The 14 point defects in crystals that contain oxygen in the table below were treated with LDA in VASP, and their calculated substitution energy and distance to the site's neighbours are listed.

```
crystal    crystal structure                      defect  substitution energy (eV)  mean distance to neighbours (Å)
GaInO3              P6_3/mmc  Si-doped, cell of 30 atoms                     −1.15                             1.85
Mg2ZnO3                 P3m1  Ga-doped, cell of 36 atoms                      0.14                             1.88
GeO2                P4_2/mnm  Al-doped, cell of 24 atoms                     −1.98                             1.88
ZnAl2O4               spinel  Mg-doped, cell of 28 atoms                     −2.61                             1.93
Sr2CuO4               I4/mmm  Zn-doped, cell of 35 atoms                     −0.56                             1.96
Cu2O                   Pn-3m   F-doped, cell of 24 atoms                      1.73                             1.96
GeFe2O4               spinel  Sb-doped, cell of 28 atoms                      1.87                             2.03
Al2O3                    R-3  In-doped, cell of 40 atoms                      5.14                             2.09
MgO                rock salt  Ga-doped, cell of 32 atoms                      4.85                             2.16
MgZnO2                 P-4m2  Sb-doped, cell of 32 atoms                      5.77                             2.16
Mg7ZnO8                 Cmmm   F-doped, cell of 32 atoms                      2.50                             2.20
AlIn3O6                   R3  Cd-doped, cell of 40 atoms                      3.06                             2.25
TaNbO5                    Pm  Br-doped, cell of 28 atoms                      4.10                             2.57
Ba2ScNbO6              Fm-3m   K-doped, cell of 30 atoms                      4.39                             2.90
```

- The substitution energy and the distance to the site's neighbours broadly increase together across the table.
- In-doped Al2O3 and Cd-doped AlIn3O6 depart from this pattern: with 5.14 eV against 3.06 eV, In-doped Al2O3 has the higher substitution energy, yet its distance to the site's neighbours of 2.09 Å is smaller than the 2.25 Å found for Cd-doped AlIn3O6.
- At 2.90 Å, the distance to the site's neighbours of K-doped Ba2ScNbO6 is the largest in the set. The smallest value, 1.85 Å, belongs to Si-doped GaInO3.

The energies given are for neutral defects, with the pure elements serving as the source and sink of atoms.